## Crystals that contain tellurium: density, formation energy, volume per atom and density of states near the Fermi level

The table lists the density, formation energy, volume per atom and density of states near the Fermi level of 10 crystals that contain tellurium, calculated with vdW-DF-cx in SIESTA 5.4.2.

```
crystal,density (g/cm³),formation energy (eV/atom),volume per atom (Å³),DOS within 0.2 eV of the Fermi level (states/eV per atom)
PTe3H (R-3),6.1,0.30,22.6,0.5
SbTe3H (R-3),6.4,0.19,26.1,0.5
TaPtTe2S2 (P2/m),8.8,-0.55,21.9,0.5
ZnCd2Te3 (P-3m1),7.1,-0.22,26.3,0.4
CdSnTeSe (P4/mmm),6.7,-0.39,27.2,0.2
TaNbTe3S (P3m1),7.7,-0.57,24.8,1.1
TaWTe2S2 (Cm),8.8,-0.61,21.6,0.7
Cu4Te3Se (P4mm),7.0,0.05,21.3,0.6
Pt3Te2Se4 (P3m1),9.7,-0.29,22.1,0.3
PtGe2Te3 (Immm),8.2,-0.07,24.3,0.4
```

The highest formation energy belongs to PTe3H, at 0.30 eV/atom. The lowest belongs to TaWTe2S2, at -0.61 eV/atom. In most cases, the crystal with the higher formation energy has the lower density. Pt3Te2Se4 and TaNbTe3S go against this. Pt3Te2Se4 has the higher formation energy (-0.29 eV/atom against -0.57 eV/atom), yet its density is higher: 9.7 g/cm³ against 7.7 g/cm³. Average formation energy of the 3 crystals that contain sulfur: -0.58 eV/atom. Of the others: -0.06 eV/atom.

The calculations say nothing about whether every one of these crystals can be made. Some have only been described on paper.